### Mean nearest-neighbour distance and density of crystals that contain oxygen

The table lists the mean nearest-neighbour distance and density of 13 crystals that contain oxygen, calculated with PET-OMAD-S in UPET 0.3.1. Unlike the other columns, the mean atomic mass is determined by the composition alone and does not come from the calculations.

```
crystal             mean atomic mass (u)  mean nearest-neighbour distance (Å)  density (g/cm³)
ZrSiO4 (C2)                           31                                1.704            2.180
W2S5O (I4/mmm)                        68                                2.167            4.986
NbO2 (rutile)                         42                                2.008            5.923
Sr2NbBiO6 (P4/mmm)                    57                                2.214            6.359
ScTaO4 (P2/c)                         48                                1.953            6.947
CoSbO3 (P4mm)                         46                                1.930            6.960
HfGeO4 (I-4m2)                        53                                1.928            7.131
ZrHf2TiO8 (I-42m)                     52                                1.968            8.025
TaNbBi2O8 (Pm)                        68                                2.046            8.157
ZrSnPb2O6 (I4mm)                      72                                2.140            8.534
Hf2TiO6 (I4/mmm)                      56                                2.136            9.124
NbWCO (P3m1)                          76                                2.013           10.089
HfWO4 (P2_1)                          71                                2.035           10.972
```

Of all entries, HfWO4 has the highest density, at 10.972 g/cm³, and ZrSiO4 the lowest, at 2.180 g/cm³. For most crystals in the table, a higher density is accompanied by a higher mean atomic mass. Against this tendency, the mean atomic mass of ZrHf2TiO8 (52 u) is lower than that of W2S5O (68 u), even though the density of ZrHf2TiO8 (8.025 g/cm³) is higher than that of W2S5O (4.986 g/cm³). The lower density of W2S5O compared with ZrHf2TiO8 is explained by its volume per atom, 22.6 Å³ against 10.8 Å³, which outweighs its heavier atoms. Averaged over the 4 crystals that contain hafnium, the density is 8.813 g/cm³. For the other crystals the average is 6.682 g/cm³.